# Calculated gap between filled and empty levels and maximum atomic spin moment for point defects in crystals that contain oxygen

This memo reports gap between filled and empty levels and maximum atomic spin moment for 9 point defects in crystals that contain oxygen. All values come from HSE06+D3(BJ)-ATM calculations in the unnamed code. The structures are relaxed with PBEsol first and then used as they are.

| crystal | crystal structure | defect | gap between filled and empty levels (eV) | max. spin moment of an atom (μB) |
|---|---|---|---|---|
| AlGaO3 | Cm | Ti-doped, cell of 30 atoms | 2.058 | 0.6 |
| La2O3 | P-3m1 | 16.7% Sr | 0.000 | 0.2 |
| Sc2Zn2GaInO8 | Cm | Sc vacancy (site 1 of 2), cell of 27 atoms | 0.539 | 0.7 |
| LaYAl2O6 | R32 | Cd-doped, cell of 40 atoms | 0.000 | 0.1 |
| In2SiGeO7 | Cm | Al-doped, cell of 44 atoms | 1.748 | 0.4 |
| LuGaO3 | Cm | Ga vacancy (4-fold site), cell of 29 atoms | 0.331 | 0.6 |
| HfSiO4 | Cmmm | 6.25% P | 1.748 | 0.3 |
| ScGaO3 | R3c | 25% Sn | 0.147 | 0.2 |
| LaSc2RuO6 | R3 | Sn-doped, cell of 40 atoms | 0.164 | 0.4 |

The 3 crystals that contain lanthanum have a mean gap between filled and empty levels of 0.055 eV, the others 1.095 eV. A larger gap between filled and empty levels usually goes with a larger maximum atomic spin moment in this set. Compare HfSiO4 with 6.25% P and the Ga vacancy in LuGaO3. The gap between filled and empty levels of HfSiO4 with 6.25% P is larger, 1.748 eV against 0.331 eV, yet its maximum atomic spin moment of 0.3 μB is smaller than the 0.6 μB of the Ga vacancy in LuGaO3.